# Results for crystals that contain niobium: effective hole mass and minimum direct gap

The following table covers 11 crystals that contain niobium. It shows their calculated effective hole mass and minimum direct gap, obtained with LDA in GPAW. Before these calculations, each structure had been relaxed with PBEsol. One column needs no calculation at all. The mean atomic mass comes straight from the chemical formula.

| crystal | structure | mean atomic mass (u) | hole mass (mₑ) | minimum direct gap (eV) |
|---|---|---|---|---|
| Nb2Sn2Pb4O13 | Imm2 | 69.52 | 1.133 | 1.83 |
| NbAg3Se4 | P-43m | 91.55 | 0.593 | 1.74 |
| Nb2ZnCdSe7 | C2 | 83.31 | 0.348 | 0.35 |
| NbCu3Se4 | P-43m | 74.93 | 0.572 | 1.76 |
| NbVO5 | Pm | 31.98 | 2.014 | 1.35 |
| YNbO4 | P-4m2 | 40.97 | 1.322 | 1.94 |
| Li2TaNbO6 | P4/m | 38.37 | 1.743 | 2.32 |
| KLiNb2Se4 | P-3m1 | 68.47 | 0.598 | 1.30 |
| TaNb2VO10 | Pm | 41.26 | 2.248 | 1.77 |
| LiNbO3 | R3c | 29.57 | 1.840 | 3.47 |
| NbTl3Se2S2 | Fmm2 | 116.01 | 0.484 | 1.49 |

Most crystals with a larger effective hole mass have a lower mean atomic mass. This is a tendency, not a strict rule. The tendency does not hold everywhere. Take TaNb2VO10 and Li2TaNbO6. The effective hole mass of TaNb2VO10 is 2.248 mₑ and that of Li2TaNbO6 is 1.743 mₑ, so TaNb2VO10 has the larger effective hole mass. Even so, the mean atomic mass of TaNb2VO10 is higher than that of Li2TaNbO6, 41.26 u compared with 38.37 u.

Of the crystals in the table, 5 contain selenium. These have a mean effective hole mass of 0.519 mₑ. The other crystals have a mean of 1.717 mₑ. Of all the crystals here, TaNb2VO10 has the largest effective hole mass, with 2.248 mₑ. The smallest effective hole mass is found for Nb2ZnCdSe7, with 0.348 mₑ.

It is worth remembering that some of these crystals exist only on paper. Calculations of this kind cannot show whether all of them can be made.